For 10 crystals that contain cobalt, longitudinal speed of sound, volume per atom and Young's modulus were calculated with MEAM in LAMMPS 22 Jul 2025 and are given in the table. The mean atomic mass needed no calculation beyond the formula.

```
crystal   structure  mean atomic mass (u)  longitudinal speed of sound (km/s)  volume per atom (Å³)  Young's modulus (GPa)
Co7Pt         Fm-3m                  76.0                               5.617                  12.1                    228
Co3Pd          C2/m                  70.8                               6.782                  12.2                    338
CoPt7         Fm-3m                 178.1                               4.244                  14.7                    193
Fe2CoNi        Imm2                  57.3                               5.959                  11.4                    191
Co5Pd3           Pm                  76.7                               6.035                  12.6                    259
Al6CoNi2      P-31m                  37.6                               6.153                  14.2                    107
FeCo2Ni2     I4/mmm                  58.2                               6.206                  11.2                    226
Al6Co          Immm                  31.5                               6.609                  15.1                    105
Co5Pd3         Amm2                  76.7                               6.702                  12.6                    343
Mn2CoNi        Pmmm                  56.9                               5.584                  11.5                    166
```

Of the crystals listed, Co5Pd3 (Amm2) had the highest Young's modulus, 343 GPa, and Al6Co the lowest Young's modulus, 105 GPa. In most pairs of crystals, the one with the higher Young's modulus also had the higher mean atomic mass. Against this tendency, Co3Pd had a higher Young's modulus than CoPt7 (338 GPa and 193 GPa) but a lower mean atomic mass (70.8 u and 178.1 u).